The table lists density of states near the Fermi level and maximum shift of a host atom for 6 point defects in crystals that contain niobium, calculated with r2SCAN+D3(BJ)-ATM in the unnamed plane-wave code.

```
crystal    crystal structure                                             defect  DOS within 0.4 eV of the Fermi level (states/eV per atom)  max. shift of a host atom (Å)
Ta2Nb3N5               P-6m2         Nb vacancy (site 2 of 2), cell of 39 atoms                                                       0.19                           0.16
NbN                NiAs type                       Nb vacancy, cell of 35 atoms                                                       0.23                           0.11
NbVN2                    P-6          V vacancy (site 3 of 3), cell of 35 atoms                                                       0.27                           0.14
NbSnS4                  P2/m                   S interstitial, cell of 25 atoms                                                       0.30                           1.01
NbMoSe2S2               P3m1                       Mo vacancy, cell of 23 atoms                                                       0.52                           0.50
Nb15In                 Pm-3m  In-on-Nb antisite (site 3 of 4), cell of 32 atoms                                                       1.02                           0.08
```

The density of states near the Fermi level ranges from 0.19 states/eV per atom for the Nb vacancy in Ta2Nb3N5 up to 1.02 states/eV per atom for the In-on-Nb antisite in Nb15In. The maximum shifts of a host atom do not follow the densities of states near the Fermi level in any recognisable pattern. The 3 crystals that contain nitrogen have a mean density of states near the Fermi level of 0.23 states/eV per atom. The others average 0.61 states/eV per atom.